## Crystals of the CdI2 type: calculated lattice parameter c and minimum optical phonon frequency

The lattice parameter c and minimum optical phonon frequency of 11 crystals of the CdI2 type were determined by PBEsol calculations in the unnamed plane-wave code and are presented below.

```
crystal  c (Å)  min. optical phonon at Γ (cm⁻¹)
Ag2Au     7.01                               58
Cu2Au     6.28                               74
BaPb2     5.24                               76
BaSn2     5.43                               91
Cu2Rh     6.25                              102
BaGe2     5.24                              104
Hf2N      5.13                              113
BaSi2     5.20                              144
SrSi2     5.02                              157
W2Mo      2.72                              160
V2C       4.48                              226
```

With some exceptions, the crystals with a larger lattice parameter c show a lower minimum optical phonon frequency. This tendency is not without exceptions. Although Cu2Rh has the larger lattice parameter c (6.25 Å against 5.24 Å for BaPb2), its minimum optical phonon frequency of 102 cm⁻¹ is higher than that of BaPb2, 76 cm⁻¹. Descending one group of the periodic table, as in BaSi2 144 cm⁻¹, BaGe2 104 cm⁻¹, BaSn2 91 cm⁻¹, BaPb2 76 cm⁻¹, the minimum optical phonon frequency falls monotonically.